# Table of lattice parameter a and density of states near the Fermi level for crystals of space group P6_3/mmc that contain carbon

Calculated values of lattice parameter a and density of states near the Fermi level are tabulated for 11 crystals of space group P6_3/mmc that contain carbon. The method is rev-vdW-DF2 and the program CP2K.

| crystal | a (Å) | DOS within 0.2 eV of the Fermi level (states/eV per atom) |
|---|---|---|
| TaC | 3.70 | 0.42 |
| Ti2GeC | 3.09 | 0.41 |
| Cr2AlC | 2.84 | 0.84 |
| Hf2AlC | 3.26 | 0.29 |
| GaC | 3.46 | 0.38 |
| Zr2AlC | 3.33 | 0.34 |
| VC | 3.45 | 0.68 |
| V2AlC | 2.90 | 0.57 |
| Ti2AlC | 3.06 | 0.35 |
| NbC | 3.71 | 0.46 |
| AlC | 3.47 | 0.55 |

In this table the density of states near the Fermi level and the lattice parameter a show no clear relation. The mean lattice parameter a is 3.14 Å over the 6 crystals that contain aluminium and 3.48 Å over the remainder.